Calculations with r2SCAN+rVV10 in the unnamed code supply the density of states near the Fermi level and volume per atom of 7 crystals of two elements, which the following table sets side by side.

| crystal | structure | DOS within 0.2 eV of the Fermi level (states/eV per atom) | volume per atom (Å³) |
|---|---|---|---|
| VO | Pm-3m | 0.55 | 9.77 |
| AlPd | CsCl type | 0.30 | 14.09 |
| TaIr3 | Cu3Au type | 0.30 | 14.69 |
| Au5Sn | R32 | 0.26 | 18.06 |
| ZrTi5 | P-62m | 0.99 | 18.19 |
| Cd3Pd | Cu3Au type | 0.29 | 18.19 |
| Th2Pd | I4/mcm | 0.98 | 26.20 |

Knowing the density of states near the Fermi level of a crystal here tells us little about its volume per atom. Split the table in two: 3 crystals contain palladium and average a volume per atom of 19.49 Å³, and the remaining ones average 15.18 Å³.